The table below gathers 11 films with (11-20) faces and gives their surface energy and mean nearest-neighbour distance, all calculated with PET-OMat-S in UPET.

```
crystal            crystal structure   film  surface energy (J/m²)  mean nearest-neighbour distance (Å)
Ti(11-20)                     P6/mmm  6.8 Å                    1.9                               2.6567
Co2NiSiGe(11-20)                P3m1  3.8 Å                    1.6                               2.3291
ZnBe6Ni(11-20)                  R-3m  9.2 Å                    1.5                               2.2049
Si2Ge3C3(11-20)                 P3m1  6.6 Å                    0.9                               1.9166
AlAg(11-20)                     R-3m  8.8 Å                    0.8                               2.7501
Al2SbAs(11-20)                   R3m  8.4 Å                    0.5                               2.5180
In2AsP(11-20)                   P3m1  4.3 Å                    0.4                               2.5488
MgHgS2(11-20)                    R3m  6.2 Å                    0.4                               2.4297
Ga2SbP(11-20)                   R-3m  3.7 Å                    0.3                               2.4462
GaIn2Sb2As(11-20)               P3m1  4.4 Å                    0.3                               2.6477
InBP2(11-20)                    P3m1  5.4 Å                    0.2                               2.0965
```

At one end of the range stands AlAg(11-20), whose mean nearest-neighbour distance of 2.7501 Å is the largest here. At the other end is Si2Ge3C3(11-20), with 1.9166 Å. Knowing the surface energy of a crystal here says little about its mean nearest-neighbour distance, as the two do not follow each other in any clear way.